### Computed values of density of states near the Fermi level and work function for films that contain gallium

This table contains 6 films that contain gallium together with their density of states near the Fermi level and work function. None of the values were taken from elsewhere, since I calculated all of them with LDA in GPAW 26.7.0. Before these calculations, I had relaxed the crystal structures with r2SCAN.

| crystal | crystal structure | film | DOS within 0.2 eV of the Fermi level (states/eV per atom) | work function (eV) |
|---|---|---|---|---|
| LiGa2Ir(110) | Heusler | 8.5 Å | 0.40 | 4.5 |
| GaSb(100) | I-4m2 | 13.6 Å | 0.43 | 4.4 |
| SrAl2GaAs(11-20) | P3m1 | 6.4 Å | 0.46 | 3.9 |
| MgGaNi2(110) | Heusler | 8.3 Å | 0.49 | 4.5 |
| GaNiIrBi(100) | Pmn2_1 | 7.8 Å | 0.56 | 4.6 |
| CaGaPt(010) | Pnma | 8.8 Å | 0.56 | 3.8 |

I also checked whether the density of states near the Fermi level depends on the work function, but the values in the table show no clear link.